### Calculated minimum direct gaps of crystals of space group C2

Calculations with VASP at the mBJ level furnish the minimum direct gaps of the 9 crystals of space group C2 collected in the following table. The crystal structures had previously been relaxed with PBEsol. Unlike the other columns, the mean atomic mass is fixed by the formula alone and was not calculated.

| crystal | mean atomic mass (u) | minimum direct gap (eV) |
|---|---|---|
| Zn6TeSe3S2 | 68 | 2.8 |
| In2Cu2SeS3 | 66 | 0.6 |
| Nb2ZnCdS7 | 53 | 1.1 |
| V2AuSbO7 | 48 | 2.0 |
| Mg6TeSe3S2 | 48 | 3.7 |
| ZrSnO4 | 46 | 4.6 |
| Ti2GeO6 | 29 | 4.8 |
| ScGaSi2O7 | 26 | 6.1 |
| Ti2CO6 | 23 | 4.1 |

There is a general tendency for the minimum direct gap to be smaller in those crystals whose mean atomic mass is higher. Compare Zn6TeSe3S2 with Nb2ZnCdS7. With 68 u against 53 u, Zn6TeSe3S2 has a higher mean atomic mass, yet its minimum direct gap of 2.8 eV is larger than the 1.1 eV of Nb2ZnCdS7. At 6.1 eV, the minimum direct gap of ScGaSi2O7 is the largest in the table, whereas that of In2Cu2SeS3, at 0.6 eV, is the smallest.